Calculated density of states near the Fermi level, distance to the site's neighbours and change in volume per atom for point defects in crystals that contain palladium

Here are 10 point defects in crystals that contain palladium together with their density of states near the Fermi level, distance to the site's neighbours and change in volume per atom. These values are calculated, not measured: the method is r2SCAN, and the program is VASP 6.6.1.

| crystal | crystal structure | defect | DOS within 0.4 eV of the Fermi level (states/eV per atom) | mean distance to neighbours (Å) | change in volume (%) |
|---|---|---|---|---|---|
| LaPd2Ge2 | I4/mmm | Ba-doped, cell of 25 atoms | 0.56 | 3.397 | 1.75 |
| PdSbSe | P2_13 | Br-doped, cell of 24 atoms | 0.35 | 2.769 | 1.37 |
| Ti3Pd5 | P4/mmm | Hf-doped, cell of 32 atoms | 0.67 | 2.954 | 0.96 |
| HgPd | P4/mmm | 5% Au | 0.29 | 2.954 | 0.68 |
| Pd | fcc | 6.25% Ta | 1.18 | 2.743 | 0.48 |
| AlPd | CsCl type | Ge-doped, cell of 32 atoms | 0.32 | 2.661 | 0.37 |
| PdTe2 | CdI2 type | Pt-doped, cell of 27 atoms | 0.43 | 2.699 | 0.32 |
| Pd3B | Pnma | 25% C | 0.40 | 2.139 | 0.08 |
| PdIr5 | P-3m1 | 25% Pt | 1.01 | 2.746 | 0.07 |
| Pd2As | P-62m | 16.7% Ge | 0.46 | 2.624 | −0.67 |

There is a clear tendency here: where the change in volume per atom is larger, the distance to the site's neighbours is usually larger too. A departure from this is found for Ge-doped AlPd and PdIr5 with 25% Pt. Although the change in volume per atom of Ge-doped AlPd is larger (0.37 % versus 0.07 %), its distance to the site's neighbours is smaller (2.661 Å versus 2.746 Å). Reading down the distance to the site's neighbours column, Ba-doped LaPd2Ge2 has the largest value at 3.397 Å, and Pd3B with 25% C has the smallest at 2.139 Å.